### Computed density, formation energy and volume per atom for a set of crystals of space group R-3m

This table contains calculated density, formation energy and volume per atom for 11 crystals of space group R-3m. Method: MACE-MPA-0. Code: MACE 0.3.16.

| crystal | density (g/cm³) | formation energy (eV/atom) | volume per atom (Å³) |
|---|---|---|---|
| Fe4Ni | 8.0 | 0.037 | 11.782 |
| ScMnIn2Ni4 | 7.9 | -0.261 | 14.780 |
| MnFe2Co | 8.4 | 0.056 | 11.158 |
| Na3Au3Sb2 | 7.3 | -0.372 | 25.863 |
| Mg3ZnGe2O8 | 4.6 | -2.276 | 10.611 |
| Y2Al3N5 | 5.0 | -1.215 | 10.908 |
| CoRu3 | 11.3 | 0.176 | 13.347 |
| CoAg | 9.5 | 0.445 | 14.642 |
| Y3InN4 | 6.3 | -1.231 | 14.386 |
| Sc2AsS | 4.3 | -1.642 | 19.175 |
| Rb3Au3Sb2 | 6.5 | -0.473 | 34.959 |

Of the crystals listed, CoAg has the highest formation energy (0.445 eV/atom) and Mg3ZnGe2O8 the lowest (-2.276 eV/atom). Crystals with a higher formation energy tend to have a higher density.

A deviation: Y2Al3N5 has formation energy -1.215 eV/atom and density 5.0 g/cm³, while Y3InN4 has formation energy -1.231 eV/atom and density 6.3 g/cm³. Although the formation energy of Y2Al3N5 is higher, its density is lower. Averaged over the 3 crystals that contain cobalt, the formation energy is 0.226 eV/atom. The average over the others is -0.929 eV/atom.